Below are the formation energy and band gap of 11 crystals of space group P2. They come from PBEsol calculations in CP2K. Unlike the other columns, the mean atomic mass needs no calculation. The formula gives it.

```
crystal	formation energy (eV/atom)	mean atomic mass (u)	band gap (eV)
ZrTaSi4	-0.5985	64	0.000
TaNbMoSi6	-0.5804	60	0.000
LuScTa2O8	-3.3413	59	4.156
YScTa2O8	-3.3649	52	4.200
LuScTaNbO8	-3.2553	52	3.657
ZrMoSi4	-0.5655	50	0.000
HfGe2SnO8	-2.0517	48	1.922
ZrVSi4	-0.5344	42	0.000
Ge3SnO8	-1.5590	39	1.049
NbSiGeO6	-2.0610	32	0.000
ZrSiGeO6	-2.4475	32	4.441
```

- In most cases, a higher formation energy goes with a smaller band gap.
- Compare Ge3SnO8 with NbSiGeO6. The formation energy of Ge3SnO8 is higher, at -1.5590 eV/atom against -2.0610 eV/atom. But its band gap is larger, at 1.049 eV against 0.000 eV.
- ZrSiGeO6 and LuScTa2O8 also break the trend. ZrSiGeO6 has the higher formation energy (-2.4475 eV/atom vs. -3.3413 eV/atom), yet its band gap is larger than that of LuScTa2O8 (4.441 eV vs. 4.156 eV).